### A look at density and c-axis lattice thermal conductivity at 300 K across crystals of space group P3m1

We calculated density and c-axis lattice thermal conductivity at 300 K for 12 crystals of space group P3m1 with PBEsol, using VASP, and put the results in the table below.

\begin{tabular}{lrr}
\hline
crystal & density (g/cm³) & c-axis lattice thermal conductivity at 300 K (W/(m K)) \\
\hline
B3SbAs2 & 5.58 & 174.3 \\
Ga3AlN4 & 5.44 & 108.8 \\
Ga8AsN7 & 6.07 & 48.6 \\
Al3InN4 & 4.49 & 38.6 \\
Al2AsP & 3.06 & 35.4 \\
Al2BAsP2 & 3.06 & 34.0 \\
Al5GaSb6 & 4.43 & 24.5 \\
Al2In2AsP3 & 3.99 & 19.1 \\
Al2GaSbP2 & 3.71 & 12.8 \\
Al2InAs2P & 4.09 & 11.0 \\
MgCdTe2 & 4.81 & 4.3 \\
LaLuO3 & 8.52 & 4.3 \\
\hline
\end{tabular}

If you try to line up density against c-axis lattice thermal conductivity at 300 K here, no pattern really shows up.